## Crystals of space group Pbcn: shear modulus and lattice parameter c

We calculated the shear modulus and lattice parameter c of 11 crystals of space group Pbcn. The method was MACE-MPA-0, and the program was MACE. The mean atomic mass is derived from the formula of each crystal. It is not an output of the calculations.

| crystal | mean atomic mass (u) | shear modulus (GPa) | c (Å) |
|---|---|---|---|
| Y2S3 | 54.8 | 24.83 | 7.18 |
| ZnTe2O5 | 50.1 | 24.60 | 6.09 |
| Y2O3 | 45.2 | 62.81 | 5.93 |
| In2O3 | 55.5 | 66.88 | 5.69 |
| Sc2O3 | 27.6 | 87.93 | 5.52 |
| SnO2 | 50.2 | 82.30 | 5.29 |
| YTaO4 | 55.6 | 78.70 | 5.21 |
| Ga2O3 | 37.5 | 92.98 | 5.17 |
| ScTaO4 | 48.3 | 103.96 | 5.05 |
| Al2O3 | 20.4 | 147.86 | 4.97 |
| NbAlO4 | 30.6 | 91.40 | 4.82 |

The shear modulus of Al2O3 is the highest in this set, at 147.86 GPa. At the other end, ZnTe2O5 has a shear modulus of 24.60 GPa. In this table, the lattice parameter c mostly falls as the shear modulus rises. A few crystals may depart from this. Sc2O3 and YTaO4 run against this trend. Sc2O3 has the higher shear modulus (87.93 GPa against 78.70 GPa). Yet its lattice parameter c is larger, at 5.52 Å against 5.21 Å. Consider Al2O3 147.86 GPa, Ga2O3 92.98 GPa, In2O3 66.88 GPa. Here one element is replaced by the next one down its group, and the shear modulus decreases every time.